The values below are calculated, not measured. They give the band gaps of 8 crystals of three elements, from SCAN runs in VASP 6.6.1. We did not relax the structures again. They had been relaxed with rev-vdW-DF2 before. The mean atomic mass is not a calculated result. It follows from the formula.

<table>
<tr><th>crystal</th><th>structure</th><th>mean atomic mass (u)</th><th>band gap (eV)</th></tr>
<tr><td>AlBN2</td><td>Pmma</td><td>16</td><td>2.787</td></tr>
<tr><td>SnPS3</td><td>R-3</td><td>49</td><td>1.713</td></tr>
<tr><td>W2Te3Se</td><td>P3m1</td><td>138</td><td>0.864</td></tr>
<tr><td>GaInTe2</td><td>P3m1</td><td>110</td><td>0.313</td></tr>
<tr><td>B7SbN8</td><td>Amm2</td><td>19</td><td>0.000</td></tr>
<tr><td>BSbN2</td><td>P-6m2</td><td>40</td><td>0.000</td></tr>
<tr><td>MnPTe3</td><td>C2/m</td><td>94</td><td>0.000</td></tr>
<tr><td>In4GeC2</td><td>R3m</td><td>79</td><td>0.000</td></tr>
</table>

Knowing the band gap of a crystal here does not tell us much about its mean atomic mass.